The density, effective hole mass and volume per atom of crystals of space group P4/mmm

The table covers 9 crystals of space group P4/mmm. Its columns give the density, effective hole mass and volume per atom, as calculated with PBE in SIESTA.

| crystal | density (g/cm³) | hole mass (mₑ) | volume per atom (Å³) |
|---|---|---|---|
| Ba2TiSnO6 | 6.4 | 1.41 | 13.98 |
| Ba2TaAlO6 | 7.3 | 1.43 | 13.20 |
| ScH2F | 1.8 | 0.66 | 15.35 |
| HfSnPb2O6 | 9.3 | 1.74 | 14.37 |
| KLaHf2S6 | 4.9 | 0.73 | 24.54 |
| Sc2BiBrO4 | 4.9 | 1.36 | 18.79 |
| BaCaSeO | 4.4 | 1.11 | 25.73 |
| Ba3HfSn2O9 | 7.2 | 1.61 | 14.92 |
| Mg2TiSnO6 | 4.2 | 1.41 | 12.37 |

Crystals with a higher density mostly have a larger effective hole mass as well. The tendency does not hold for KLaHf2S6 and Mg2TiSnO6. The density of KLaHf2S6 is higher: 4.9 g/cm³ against 4.2 g/cm³. But its effective hole mass is smaller: 0.73 mₑ against 1.41 mₑ. Among these crystals, the effective hole mass is largest for HfSnPb2O6 and smallest for ScH2F. The values are 1.74 mₑ and 0.66 mₑ. The table holds 4 crystals that contain tin. The mean effective hole mass is 1.54 mₑ for these and 1.06 mₑ for the rest.